The table lists 13 crystals that contain oxygen with their minimum direct gap and mean nearest-neighbour distance. All values were calculated with rev-vdW-DF2 in VASP 6.6.1.

| crystal | structure | minimum direct gap (eV) | mean nearest-neighbour distance (Å) |
|---|---|---|---|
| TiPbSO2 | P4/mmm | 0.2 | 2.2383 |
| Au2TeO3 | Pma2 | 0.8 | 2.0004 |
| CdSn3O4 | P4mm | 1.2 | 2.2302 |
| Ag2TeO3 | Pma2 | 1.7 | 2.1113 |
| MgSn3O4 | P4mm | 1.8 | 2.1470 |
| PbO | wurtzite | 2.0 | 2.3621 |
| TlAgTeO3 | Iba2 | 2.1 | 2.0863 |
| SrTiO3 | P4mm | 2.3 | 2.0881 |
| Sb2O3 | P2_1/c | 2.5 | 2.0044 |
| Sn2S3O12 | R-3 | 2.8 | 1.5712 |
| Na2TeO3 | Pma2 | 3.1 | 2.0420 |
| HfO2 | I4/m | 4.4 | 1.9806 |
| H2SO4 | P2_12_12_1 | 6.1 | 1.2075 |

As a rule, the mean nearest-neighbour distance is smaller where the minimum direct gap is larger. The rule does not always hold. Compare PbO and Au2TeO3: minimum direct gap 2.0 eV and 0.8 eV, mean nearest-neighbour distance 2.3621 Å and 2.0004 Å. Here the crystal with the larger minimum direct gap has the larger mean nearest-neighbour distance, against the trend. The minimum direct gap is largest for H2SO4 (6.1 eV) and smallest for TiPbSO2 (0.2 eV).